## Elastic constant C33, Young's modulus and elastic constant C13 for a set of crystals that contain platinum

Here we look at 19 crystals that contain platinum. For each one, the elastic constant C33, Young's modulus and elastic constant C13 were calculated with SevenNet-l3i5, using SevenNet 0.13.0.

```json
[
  {"crystal": "Co2Ni2Pt (R3m)", "C33 (GPa)": 233, "Young's modulus (GPa)": 195.67, "C13 (GPa)": 76.43},
  {"crystal": "MnPtGe (P6_3/mmc)", "C33 (GPa)": 100, "Young's modulus (GPa)": 39.27, "C13 (GPa)": 78.83},
  {"crystal": "Fe8Co7Pt (P4/mmm)", "C33 (GPa)": 214, "Young's modulus (GPa)": 133.49, "C13 (GPa)": 108.52},
  {"crystal": "Mn3CoNiPt (P4mm)", "C33 (GPa)": 151, "Young's modulus (GPa)": 142.61, "C13 (GPa)": 108.67},
  {"crystal": "MgPtO2 (R-3m)", "C33 (GPa)": 592, "Young's modulus (GPa)": 127.90, "C13 (GPa)": 112.60},
  {"crystal": "Ta2Al3Pt (P6_3/mmc)", "C33 (GPa)": 307, "Young's modulus (GPa)": 144.16, "C13 (GPa)": 148.44},
  {"crystal": "AuPt (R-3m)", "C33 (GPa)": 254, "Young's modulus (GPa)": 111.57, "C13 (GPa)": 151.03},
  {"crystal": "AlCuPt2 (I-4m2)", "C33 (GPa)": 228, "Young's modulus (GPa)": 83.64, "C13 (GPa)": 151.93},
  {"crystal": "Ni3PtSi8 (P4/mmm)", "C33 (GPa)": 201, "Young's modulus (GPa)": 63.72, "C13 (GPa)": 155.00},
  {"crystal": "PdPt5 (P-6m2)", "C33 (GPa)": 287, "Young's modulus (GPa)": 161.02, "C13 (GPa)": 155.48},
  {"crystal": "Al4Co2NiPt (P4/mmm)", "C33 (GPa)": 218, "Young's modulus (GPa)": 138.41, "C13 (GPa)": 164.74},
  {"crystal": "Ni9PdPt2 (P4/mmm)", "C33 (GPa)": 256, "Young's modulus (GPa)": 187.13, "C13 (GPa)": 166.06},
  {"crystal": "Co2NiPt (P4/mmm)", "C33 (GPa)": 353, "Young's modulus (GPa)": 252.09, "C13 (GPa)": 176.14},
  {"crystal": "Fe5Co4Pt (P4/mmm)", "C33 (GPa)": 284, "Young's modulus (GPa)": 222.20, "C13 (GPa)": 193.82},
  {"crystal": "CoNi3PdPt3 (P-4m2)", "C33 (GPa)": 295, "Young's modulus (GPa)": 213.43, "C13 (GPa)": 214.75},
  {"crystal": "CoPtSi (P6_3/mmc)", "C33 (GPa)": 323, "Young's modulus (GPa)": 152.45, "C13 (GPa)": 222.28},
  {"crystal": "PtRhRu2 (I4/mmm)", "C33 (GPa)": 383, "Young's modulus (GPa)": 244.92, "C13 (GPa)": 229.85},
  {"crystal": "Co2NiPt12 (I4/m)", "C33 (GPa)": 310, "Young's modulus (GPa)": 206.91, "C13 (GPa)": 229.99},
  {"crystal": "FeCoNi3Pt3 (P-4m2)", "C33 (GPa)": 300, "Young's modulus (GPa)": 231.13, "C13 (GPa)": 230.64}
]
```

As a rule, crystals with a higher Young's modulus also have a higher elastic constant C13, though there are exceptions. Compare Co2Ni2Pt with Ni3PtSi8. Although Co2Ni2Pt has the higher Young's modulus of the two (195.67 GPa and 63.72 GPa), its elastic constant C13 of 76.43 GPa is lower than the 155.00 GPa of Ni3PtSi8. The same thing happens with Co2NiPt and Co2NiPt12. Although Co2NiPt has a higher Young's modulus than Co2NiPt12 (252.09 GPa versus 206.91 GPa), its elastic constant C13 is lower (176.14 GPa versus 229.99 GPa). The highest Young's modulus in this table is that of Co2NiPt, 252.09 GPa, while the lowest is that of MnPtGe, 39.27 GPa.